## Shear modulus, elastic constant C12 and elastic constant C33 of crystals of three elements

Calculated shear modulus, elastic constant C12 and elastic constant C33 are tabulated for 7 crystals of three elements. Calculations were done with PET-OMat-S in UPET. The mean atomic mass is not a calculated result. It follows from the formula.

| crystal | structure | shear modulus (GPa) | mean atomic mass (u) | C12 (GPa) | C33 (GPa) |
|---|---|---|---|---|---|
| Ag2SeS | R-3m | 19.17 | 81.7 | 63.40 | 98.41 |
| KMnO2 | I-42d | 20.83 | 31.5 | 26.09 | 48.69 |
| SmLuTe2 | R-3m | 22.26 | 145.1 | 36.45 | 74.49 |
| CdCo4O5 | I-4m2 | 26.95 | 42.8 | 76.72 | 119.44 |
| Nb2SiC | R-3m | 36.53 | 56.5 | 121.75 | 207.40 |
| TiTa3N2 | P3m1 | 89.93 | 103.1 | 153.13 | 399.51 |
| InAlN2 | P4/mmm | 121.27 | 42.5 | 45.16 | 292.77 |

Of all entries, TiTa3N2 has the highest elastic constant C33 (399.51 GPa) and KMnO2 the lowest (48.69 GPa). Where the shear modulus is higher, the elastic constant C33 is usually higher as well. The trend is not followed by KMnO2 and Ag2SeS. The shear modulus of KMnO2 is higher (20.83 GPa, against 19.17 GPa for Ag2SeS), while the elastic constant C33 of KMnO2, at 48.69 GPa, is lower than the 98.41 GPa of Ag2SeS.